UPET calculations with PET-OMat-S+D3(BJ) give the outward shift of the neighbours and defect formation energy listed here for 9 point defects in crystals that contain arsenic.

| crystal | crystal structure | defect | mean outward shift of neighbours (Å) | defect formation energy (eV) |
|---|---|---|---|---|
| As2Te3 | C2/m | Te vacancy (site 2 of 3), cell of 29 atoms | 0.114 | 1.36 |
| AlAs | wurtzite | As vacancy, cell of 47 atoms | -0.261 | 3.75 |
| Al2In2AsP3 | Cm | In vacancy (site 2 of 2), +0.5% biaxial strain in the (001) plane, cell of 47 atoms | -0.359 | 4.05 |
| GaAlAs2 | Cm | As vacancy (site 2 of 4), −0.8% biaxial strain in the (100) plane, cell of 31 atoms | -0.227 | 3.35 |
| Ga5SbAs4 | Cm | Sb-on-As antisite (site 2 of 4), cell of 30 atoms | 0.133 | 0.50 |
| Ga3InAs4 | Amm2 | Ga vacancy (site 2 of 2), cell of 31 atoms | -0.254 | 2.95 |
| Al2SbAs | P-4m2 | Sb-on-As antisite, cell of 32 atoms | 0.153 | 0.63 |
| AlInSbAs | R3m | In vacancy, cell of 27 atoms | -0.388 | 3.05 |
| Al3Ga2AsP4 | R3m | As-on-Al antisite (site 3 of 3), cell of 30 atoms | 0.118 | 2.58 |

Crystals with a higher defect formation energy mostly have a smaller outward shift of the neighbours. Compare the As vacancy in AlAs and the In vacancy in AlInSbAs: the defect formation energy is higher for the As vacancy in AlAs (3.75 eV, against 3.05 eV), but the outward shift of the neighbours is larger (-0.261 Å, against -0.388 Å). Neutral defects only. Atoms are exchanged with the pure elements.